Table of band gap and effective electron mass for crystals of space group R3m

Calculated values only: band gap and effective electron mass of 6 crystals of space group R3m, obtained with GPAW 26.7.0 at the RPBE level. Structures used here were first relaxed at the PBEsol level. No calculation lies behind the mean atomic mass. It is fixed by the composition in the formula.

```
crystal	band gap (eV)	electron mass (mₑ)	mean atomic mass (u)
AlInAs2	0.7	0.1	72.91
LiInAsCl	1.1	0.1	58.03
MgZnSe2	1.8	0.1	61.91
Cs3Rb5O4	0.7	0.4	74.17
CdPbTe2	1.0	0.4	143.70
LiInH2F2	2.3	0.5	26.96
```

Sorting by band gap puts the crystals roughly, but not strictly, in order of falling mean atomic mass. Compare CdPbTe2 with AlInAs2. The band gap of CdPbTe2 is 1.0 eV, that of AlInAs2 0.7 eV, and yet the mean atomic mass of CdPbTe2 (143.70 u) is higher than that of AlInAs2 (72.91 u).